# Crystals that contain cadmium: band gaps

This table holds the band gaps of 7 crystals that contain cadmium. The numbers come from BLYP calculations run in Quantum ESPRESSO. The crystal structures were relaxed beforehand with another method, PBE. The mean atomic mass is not a calculated result. It follows from the formula.

| crystal | mean atomic mass (u) | band gap (eV) |
|---|---|---|
| Cd2GeSnO6 (R3) | 51.2 | 0.72 |
| CaZnCdS3 (P3m1) | 52.3 | 1.45 |
| MnCdTe2 (R3m) | 105.6 | 0.28 |
| CdAs (rock salt) | 93.7 | 0.00 |
| Cd2PbF6 (I4/mmm) | 60.7 | 2.64 |
| Cd2AsI (R-3m) | 106.7 | 0.00 |
| Cd2SbI (R-3m) | 118.4 | 0.00 |

Crystals with a higher mean atomic mass tend to have a smaller band gap. Compare Cd2PbF6 (mean atomic mass 60.7 u, band gap 2.64 eV) with Cd2GeSnO6 (mean atomic mass 51.2 u, band gap 0.72 eV). Cd2PbF6 has the higher mean atomic mass, yet the larger band gap.